Below are 6 films with (001) faces with their work function and density of states near the Fermi level. All values were calculated with RPBE using Quantum ESPRESSO. All calculations use structures relaxed earlier with PBEsol.

```
crystal      crystal structure    film  work function (eV)  DOS within 0.2 eV of the Fermi level (states/eV per atom)
Pt(001)                    fcc  17.6 Å               5.504                                                       1.84
PtSi(001)                 Pnma   8.9 Å               4.714                                                       0.43
NiSi(001)                 Pnma  11.0 Å               4.283                                                       0.38
Ta2C(001)                 Pbcn  10.7 Å               3.445                                                       0.50
Ti3CN2(001)             I4/mmm  19.1 Å               2.747                                                       0.35
TiN(001)             rock salt  12.6 Å               2.672                                                       0.36
```

Where the work function is larger, the density of states near the Fermi level is mostly higher too. Compare PtSi(001) with Ta2C(001): work function 4.714 eV against 3.445 eV, density of states near the Fermi level 0.43 states/eV per atom against 0.50 states/eV per atom. The work function of PtSi(001) is larger, yet its density of states near the Fermi level is lower.